### Computed values of mean nearest-neighbour distance and formation energy in crystals that contain tellurium

The workflow computed mean nearest-neighbour distance and formation energy for 18 crystals that contain tellurium. It used rev-vdW-DF2 as the method and VASP 6.6.1 as the program. The results are collected in the following table. The column for mean atomic mass does not come from the calculations. It is derived from the formula of each crystal.

| crystal | structure | mean nearest-neighbour distance (Å) | formation energy (eV/atom) | mean atomic mass (u) |
|---|---|---|---|---|
| AuSn2SbTe5 | P3m1 | 3.019 | -0.142 | 132.68 |
| Y2Ge2Te5 | P-3m1 | 2.991 | -0.791 | 106.79 |
| Ge2BiSbTe5 | R3m | 2.975 | -0.123 | 123.78 |
| Sb2Te2Se | C2/m | 2.934 | -0.157 | 115.54 |
| HgPbTe2 | P3m1 | 2.920 | -0.057 | 165.75 |
| VGe2SbTe5 | P3m1 | 2.876 | -0.110 | 106.22 |
| Sb4TeSe5 | Cm | 2.869 | -0.254 | 100.95 |
| TaNbTe4 | P-6m2 | 2.805 | -0.369 | 130.71 |
| Sc2TeSe | P3m1 | 2.779 | -1.267 | 74.12 |
| PdTe2 | Pbca | 2.738 | -0.293 | 120.54 |
| PdPtTe4 | P2_1/c | 2.732 | -0.279 | 135.32 |
| Cd8Te2Se3S3 | P4mm | 2.722 | -0.451 | 92.97 |
| W4Te7S | P3m1 | 2.687 | -0.134 | 138.38 |
| W4Te5Se3 | Pm | 2.630 | -0.217 | 134.19 |
| Mo4Te6SeS | Pm | 2.605 | -0.388 | 105.04 |
| Hf2MoTe3S3 | Cm | 2.591 | -0.943 | 103.55 |
| Pt3TeSe4S | Cm | 2.516 | -0.376 | 117.86 |
| Ga8Te2Se3S3 | Cm | 2.453 | -0.536 | 71.63 |

In this table, a higher mean atomic mass tends to go with a higher formation energy. The tendency has exceptions. Compare PdPtTe4 with VGe2SbTe5. The mean atomic mass is 135.32 u for PdPtTe4 and 106.22 u for VGe2SbTe5, so it is higher for PdPtTe4. The formation energy is -0.279 eV/atom for PdPtTe4 and -0.110 eV/atom for VGe2SbTe5, which is lower for PdPtTe4. Consider the 5 crystals that contain antimony. Their formation energy averages -0.157 eV/atom. The remaining crystals average -0.469 eV/atom.